## Sheets that contain selenium: electron affinity, band gap and ionisation energy

For 9 sheets that contain selenium, the electron affinity, band gap and ionisation energy below were calculated with PBEsol in SIESTA.

```
crystal        electron affinity (eV)  band gap (eV)  ionisation energy (eV)
BiSb3Te2Se2S2                     4.6           0.67                    5.23
HfSn2Se3S3                        5.6           0.51                    6.12
Ge2TeSe                           3.4           0.87                    4.30
Mo3Te2Se4                         3.7           1.44                    5.16
Y2TeSe2                           4.8           1.05                    5.80
GeBiSbTe2Se2                      4.8           0.91                    5.69
Al4Te2SeS                         3.7           1.73                    5.45
PbSe                              3.3           1.28                    4.56
Zr4TeSeS6                         5.2           0.25                    5.50
```

As a tendency, the electron affinity is larger where the ionisation energy is higher. Compare Y2TeSe2 and Zr4TeSeS6: Y2TeSe2 has the higher ionisation energy (5.80 eV, 5.50 eV), but the smaller electron affinity (4.8 eV, 5.2 eV).